Work function and density of states near the Fermi level for films that contain nitrogen

Unnamed-code calculations with r2SCAN give the work function and density of states near the Fermi level listed here for 11 films that contain nitrogen. Before these calculations, each structure was relaxed with PBEsol.

```
crystal         crystal structure    film  work function (eV)  DOS within 0.2 eV of the Fermi level (states/eV per atom)
HfVN2(11-20)                P-6m2   7.1 Å                2.74                                                       0.57
TiMo3N2(010)                 Imm2   4.2 Å                3.85                                                       0.64
HfNbCN(11-20)                 R3m   4.8 Å                3.61                                                       0.40
Cs2NF(100)                   Imm2   5.6 Å                1.34                                                       1.17
ZrHfTi2N2(100)               Cmmm  10.4 Å                3.63                                                       0.57
Zr2HfN3(010)                 C2/m   9.6 Å                2.95                                                       0.34
Ti2CN(001)                   Pmmn   6.0 Å                3.97                                                       0.59
Zr3C2N(10-10)               P-31m  14.6 Å                3.35                                                       0.36
Hf2CN(10-10)                P-3m1   8.2 Å                3.49                                                       0.53
Hf4TiN5(110)               I4/mmm   8.9 Å                2.04                                                       0.44
Ta2Nb3CN4(110)             I4/mmm   6.6 Å                3.03                                                       0.56
```

Sorting by the work function leaves the density of states near the Fermi level without a clear pattern. Split by whether they contain carbon, the crystals give mean work function values of 3.49 eV (5 crystals) and 2.76 eV (the rest).